**Table of crystals that contain palladium with maximum atomic spin moment, volume per atom and orbital moment of the most magnetic element**

For 9 crystals that contain palladium I ran PBEsol calculations in VASP. The table gives the resulting maximum atomic spin moment, volume per atom and orbital moment of the most magnetic element.

\begin{tabular}{lrrrr}
\hline
crystal & structure & max. spin moment of an atom (μB) & volume per atom (Å³) & orbital moment of the most magnetic element (μB) \\
\hline
Co3Pd2 & P-3m1 & 1.794 & 12.22 & 0.0894 \\
CoPd & Pmma & 1.898 & 12.67 & 0.0916 \\
MnPd5 & Cmmm & 3.820 & 14.38 & 0.0099 \\
MnInPd2 & Heusler & 3.867 & 15.69 & 0.0124 \\
Fe2CoNi4Pd & Pmma & 2.901 & 11.20 & 0.0544 \\
FeCo2Pd & P4/mmm & 2.765 & 11.80 & 0.0492 \\
FeNi2Pd & P4/mmm & 2.986 & 11.79 & 0.0590 \\
CrPd3 & Cu3Au type & 2.708 & 14.09 & 0.0230 \\
Fe2CoNi4Pd & P4/mmm & 2.845 & 11.20 & 0.0569 \\
\hline
\end{tabular}

Where the maximum atomic spin moment is larger, the orbital moment of the most magnetic element is mostly lower. Compare FeNi2Pd and CrPd3. The maximum atomic spin moment of FeNi2Pd is larger (2.986 μB against 2.708 μB), but its orbital moment of the most magnetic element, 0.0590 μB, is higher than that of CrPd3, 0.0230 μB. The orbital moment of the most magnetic element ranges from 0.0099 μB for MnPd5 to 0.0916 μB for CoPd.